Below, 13 crystals of space group R-3m that contain oxygen are listed together with their Debye temperature, volume per atom and formation energy, which were obtained from MACE-MPA-0 calculations in MACE. The mean atomic mass in the table is not a result of the calculations but follows from the formula.

```
crystal      mean atomic mass (u)  elastic Debye temperature (K)  volume per atom (Å³)  formation energy (eV/atom)
HgPb2B2O6                      67                         152.23                  14.1                     −1.6586
Y4Hf3SnO14                     56                         523.15                  13.2                     −3.4757
KBiO2                          70                         292.01                  18.2                     −1.4659
HfNb3O8                        49                         480.79                  10.8                     −2.7363
CsBiO2                         93                         245.35                  20.6                     −1.3509
ScGaCu2O4                      38                         430.96                  12.4                     −1.9673
ErNbO2                         73                         478.09                  12.3                     −2.3244
LuSiO                          73                         426.55                  16.1                     −2.3078
ScNbO2                         42                         583.98                  11.3                     −2.3820
RbBiO2                         82                         273.63                  19.3                     −1.4093
La4Hf3TiO14                    62                         473.65                  14.0                     −3.6936
Sn2SeO3                        61                         321.48                  17.6                     −1.2657
LiRhO2                         35                         410.08                   9.8                     −1.3325
```

The highest Debye temperature in the table is found for ScNbO2 (583.98 K), the lowest for HgPb2B2O6 (152.23 K). Where the formation energy is higher, the Debye temperature is mostly lower. An exception is found in Sn2SeO3 and HgPb2B2O6: the formation energy of Sn2SeO3 is higher (−1.2657 eV/atom against −1.6586 eV/atom), yet its Debye temperature is higher (321.48 K against 152.23 K). Among the crystals, 3 contain niobium. Their mean Debye temperature is 514.29 K, against 354.91 K for the remainder.